Computed values of band gap and effective electron mass across crystals that contain selenium

Listed below are 8 crystals that contain selenium together with their band gap and effective electron mass. Each value is the result of a TASK calculation performed in GPAW. All calculations were performed on structures that had been relaxed beforehand with r2SCAN.

\begin{tabular}{lrrr}
\hline
crystal & structure & band gap (eV) & electron mass (mₑ) \\
\hline
AlAgSiTeSe3 & P1 & 2.858 & 0.766 \\
LiGaSeS & I2\_12\_12\_1 & 4.148 & 0.517 \\
CsYHgSe3 & Cmcm & 2.564 & 0.396 \\
Mg3ZnSeS3 & Pmm2 & 4.678 & 0.329 \\
LiAlSe2 & R3m & 2.464 & 0.256 \\
AgBSe2 & I-42d & 2.771 & 0.238 \\
ZnCd4Se2S3 & Imm2 & 2.179 & 0.187 \\
Cd4Te2SeS & Pm & 1.369 & 0.163 \\
\hline
\end{tabular}

The effective electron mass ranges from 0.163 mₑ for Cd4Te2SeS to 0.766 mₑ for AlAgSiTeSe3. As a rule, the crystals whose band gap is larger are also those whose effective electron mass is larger. The tendency is not without exceptions. The tendency does not hold for Mg3ZnSeS3 and AlAgSiTeSe3: with 4.678 eV the band gap of Mg3ZnSeS3 is larger than the 2.858 eV of AlAgSiTeSe3, while the effective electron mass of Mg3ZnSeS3, 0.329 mₑ, is smaller than that of AlAgSiTeSe3, 0.766 mₑ.